# Computed effective hole mass and minimum direct gap for crystals that contain phosphorus

Each row is one of 9 crystals that contain phosphorus, and the columns give its effective hole mass and minimum direct gap as calculated with r2SCAN using GPAW. The crystal structures were relaxed beforehand with another method, PBEsol.

```
crystal,hole mass (mₑ),minimum direct gap (eV)
AlGaPN (Pmc2_1),0.5,0.7
Al2B2AsP3 (Amm2),0.3,0.8
Al4SbAsP2 (Pmm2),0.4,1.0
AlIn3As2P2 (Cm),0.2,1.1
AlB2PN2 (I-4m2),0.4,1.5
Na4HgP2 (R-3m),0.8,1.5
Al3As2P (Imm2),0.3,1.9
Al3As2P (I-4m2),0.3,2.2
AgPN2 (I-42d),1.3,3.1
```

Among these crystals, AlGaPN has the smallest minimum direct gap (0.7 eV) and AgPN2 the largest (3.1 eV). Knowing the minimum direct gap of a crystal here tells you little about its effective hole mass.